Ionisation energy and band gap of films that contain oxygen

For 13 films that contain oxygen, we calculated the ionisation energy and band gap with LDA in GPAW 26.7.0, and the results are collected in the table below. The crystal structures used here had previously been relaxed with PBE.

| crystal | crystal structure | film | ionisation energy (eV) | band gap (eV) |
|---|---|---|---|---|
| Ta2O5(010) | – | 13 Å, O at the surface | 5.952 | 0.9 |
| GeO2(001) | Pa-3 | 4.8 Å | 7.737 | 1.0 |
| NbGaO4(100) | Cmmm | 13.1 Å | 7.636 | 1.1 |
| MgZnO2(10-10) | R-3m | 3.5 Å | 5.975 | 1.4 |
| MgTi2O5(001) | Cmcm | 15.2 Å | 6.482 | 2.0 |
| TiO2(10-11) | P3_121 | 3.9 Å | 7.614 | 2.5 |
| ZrHfO4(010) | P2_1/m | 5.4 Å | 5.888 | 2.9 |
| Be3Se2O(11-20) | – | 11 Å, O at the surface | 5.051 | 3.1 |
| SiO2(001) | P4_32_12 | 8.8 Å | 8.367 | 3.5 |
| ZrO2(100) | P4_2/mnm | 12.3 Å | 7.846 | 3.6 |
| SiGeO4(100) | P-42_1m | 4.4 Å | 7.995 | 3.7 |
| YNbO4(001) | P2/c | 5.3 Å | 7.578 | 3.8 |
| HfO2(001) | P2_1/c | 5.3 Å | 7.444 | 4.0 |

Among the crystals listed, the highest ionisation energy is found for SiO2(001), at 8.367 eV, while Be3Se2O(11-20) has the lowest, at 5.051 eV. No clear relation between band gap and ionisation energy is apparent in this table.